## Basal-plane thermal expansion coefficient at 300 K and c-axis lattice thermal conductivity at 300 K for a set of crystals of space group R-3m

The table below holds the basal-plane thermal expansion coefficient at 300 K and c-axis lattice thermal conductivity at 300 K for 9 crystals of space group R-3m. All values are computed with PBEsol in VASP 6.6.1.

| crystal | basal-plane thermal expansion coefficient at 300 K (×10⁻⁶/K) | c-axis lattice thermal conductivity at 300 K (W/(m K)) |
|---|---|---|
| SiGe | 4.28 | 44.4 |
| GaCuO2 | 9.28 | 41.4 |
| CdGeN2 | 10.71 | 4.6 |
| GaAgO2 | 10.71 | 30.6 |
| KYS2 | 11.84 | 2.9 |
| NaYSe2 | 13.62 | 1.8 |
| YTlTe2 | 14.97 | 1.2 |
| Sr2PI | 15.26 | 1.3 |
| Mg2PI | 17.00 | 1.0 |

I find the highest c-axis lattice thermal conductivity at 300 K for SiGe (44.4 W/(m K)) and the lowest c-axis lattice thermal conductivity at 300 K for Mg2PI (1.0 W/(m K)). On the whole, a larger basal-plane thermal expansion coefficient at 300 K goes with a lower c-axis lattice thermal conductivity at 300 K in this table. Against this tendency, the c-axis lattice thermal conductivity at 300 K of Sr2PI (1.3 W/(m K)) is higher than that of YTlTe2 (1.2 W/(m K)), although Sr2PI has a larger basal-plane thermal expansion coefficient at 300 K (15.26 ×10⁻⁶/K against 14.97 ×10⁻⁶/K). The mean c-axis lattice thermal conductivity at 300 K comes to 2.0 W/(m K) over the 3 crystals that contain yttrium, and to 20.6 W/(m K) over all others.